**Table of surface energy, electron affinity, minimum direct gap and ionisation energy for films that contain sodium**

This entry collects 14 films that contain sodium. For each one I list the surface energy, electron affinity, minimum direct gap and ionisation energy, calculated in Quantum ESPRESSO at the PBEsol level.

| crystal | crystal structure | film | surface energy (J/m²) | electron affinity (eV) | minimum direct gap (eV) | ionisation energy (eV) |
|---|---|---|---|---|---|---|
| RbNaF2(110) | P4/mmm | 13.2 Å | 0.03 | 1.0 | 4.63 | 5.63 |
| Na3PN2O6(010) | Imm2 | 15.7 Å | 0.19 | 2.9 | 2.33 | 5.23 |
| CsNa3O2(100) | C2/m | 13.4 Å | 0.24 | 1.5 | 1.32 | 2.84 |
| Na4H3F(110) | P4/mmm | 4.7 Å | 0.24 | 1.0 | 3.31 | 4.20 |
| Na4TlBrCl4(11-20) | R-3m | 8.1 Å | 0.27 | 2.3 | 3.51 | 5.82 |
| NaBr(110) | rock salt | 6.3 Å | 0.31 | 2.3 | 3.46 | 5.77 |
| NaLiV2O6(001) | C2/c | 5.4 Å | 0.38 | 3.9 | 3.22 | 7.13 |
| NaHO(010) | P2_1/m | 10.1 Å | 0.40 | 1.5 | 2.76 | 4.09 |
| NaBiS2(11-20) | R-3m | 8.0 Å | 0.47 | 3.0 | 1.95 | 4.80 |
| NaZnF3(001) | Pnma | 8.1 Å | 0.50 | 3.6 | 3.72 | 7.30 |
| Na2CdSnS4(001) | I-42m | 6.6 Å | 0.67 | 5.8 | 0.67 | 6.45 |
| Na2TaNbO6(11-20) | R-3 | 8.2 Å | 1.19 | 4.0 | 2.55 | 6.52 |
| NaSbO3(100) | Pnma | 11.0 Å | 1.22 | 5.3 | 0.95 | 6.23 |
| NaLiAsPN4(100) | I-4 | 4.9 Å | 1.36 | 2.0 | 2.51 | 4.42 |

Crystals with a higher ionisation energy mostly have a larger electron affinity as well, though not in every case. RbNaF2(110) and NaLiAsPN4(100) do not fit the trend: ionisation energy 5.63 eV against 4.42 eV, yet electron affinity 1.0 eV against 2.0 eV, so the electron affinity of RbNaF2(110) is smaller. Of all rows, NaZnF3(001) shows the highest ionisation energy, at 7.30 eV. The lowest ionisation energy belongs to CsNa3O2(100), at 2.84 eV.